## Density, minimum direct gap and mean nearest-neighbour distance in crystals that contain molybdenum

The table holds calculated density, minimum direct gap and mean nearest-neighbour distance. It covers 9 crystals that contain molybdenum. The calculations used optB88-vdW in SIESTA 5.4.2. The mass column needs no calculation. The formula fixes it.

| crystal | structure | density (g/cm³) | minimum direct gap (eV) | mean atomic mass (u) | mean nearest-neighbour distance (Å) |
|---|---|---|---|---|---|
| CrMoO6 | Amm2 | 3.6 | 2.0 | 30.5 | 1.701 |
| MoTe2 | P6_3/mmc | 7.3 | 0.9 | 117.0 | 2.767 |
| HfMoO5 | I4mm | 4.3 | 0.9 | 50.6 | 1.872 |
| WMoS4 | Cc | 6.1 | 1.2 | 68.0 | 2.430 |
| MoO3 | P2_1/m | 4.7 | 2.5 | 36.0 | 1.786 |
| WMoSe4 | Cc | 7.7 | 1.1 | 99.3 | 2.570 |
| WMo3S8 | P-6m2 | 5.5 | 1.5 | 60.7 | 2.432 |
| MoS2 | P6_3/mmc | 4.8 | 1.6 | 53.4 | 2.431 |
| KAlMo2O8 | P-3m1 | 3.4 | 3.7 | 32.2 | 1.874 |

The minimum direct gap and the mean atomic mass tend to move in opposite directions. A larger minimum direct gap usually comes with a lower mean atomic mass. Not every pair fits. For WMoS4 the minimum direct gap is 1.2 eV and the mean atomic mass is 68.0 u. For HfMoO5 they are 0.9 eV and 50.6 u. The mean atomic mass of WMoS4 is higher, although its minimum direct gap is larger. Crystals that contain oxygen: 4 entries, mean minimum direct gap 2.3 eV. All others: mean minimum direct gap 1.3 eV.